**Density of states near the Fermi level and maximum atomic spin moment calculated for point defects in crystals that contain titanium**

This memo collects calculated density of states near the Fermi level and maximum atomic spin moment for 17 point defects in crystals that contain titanium. The calculations were run with PBE in VASP.

\begin{tabular}{lrrrr}
\hline
crystal & crystal structure & defect & DOS within 0.4 eV of the Fermi level (states/eV per atom) & max. spin moment of an atom (μB) \\
\hline
TiAlCo2 & P4/mmm & 12.5\% Fe & 0.6 & 2.787 \\
TiCrN2 & P4/mmm & N vacancy (next to 2 Cr and 4 Ti), cell of 31 atoms & 0.4 & 2.509 \\
Ti3Al2Mo3C4 & P3m1 & 11.1\% Mn & 0.4 & 2.427 \\
ZrTi2VC4 & Pmmm & Mn-doped, cell of 32 atoms & 0.3 & 2.303 \\
Ti4Cr2CN & P-3m1 & N vacancy, cell of 31 atoms & 0.8 & 2.227 \\
Ti6CN5 & Cmmm & Cr-doped, cell of 24 atoms & 0.4 & 2.066 \\
TiMn2B6 & R-3m & H interstitial, cell of 37 atoms & 0.4 & 1.983 \\
TiTaO4 & I4\_1md & Co-doped, cell of 36 atoms & 0.4 & 1.951 \\
Ti3Co20B6 & Fm-3m & Co interstitial, cell of 30 atoms & 1.1 & 1.574 \\
Ti2VWO8 & Cmm2 & Ti vacancy (site 1 of 2), cell of 23 atoms & 0.2 & 1.421 \\
TiVO4 & Cmmm & O vacancy (next to 1 Ti and 2 V), cell of 23 atoms & 0.4 & 1.345 \\
TiAlO3 & R-3 & Zr-doped, cell of 40 atoms & 0.2 & 0.999 \\
Ti2MnFe & P4/mmm & Au-doped, +1.5\% biaxial strain in the (001) plane, cell of 32 atoms & 0.7 & 0.677 \\
Ti2MnOs & Heusler & Co-doped, cell of 32 atoms & 0.6 & 0.659 \\
TiBr3 & – & 16.7\% Te, sheet & 0.3 & 0.473 \\
YTiSi & P4/nmm & Si vacancy, cell of 23 atoms & 1.1 & 0.359 \\
TiCoSi & P-62m & 11.1\% Ge & 0.8 & 0.022 \\
\hline
\end{tabular}

Knowing the density of states near the Fermi level of a crystal in this table says little about its maximum atomic spin moment. Of the crystals in the table, 4 contain carbon. Their mean maximum atomic spin moment is 2.256 μB, while the remaining crystals average 1.289 μB.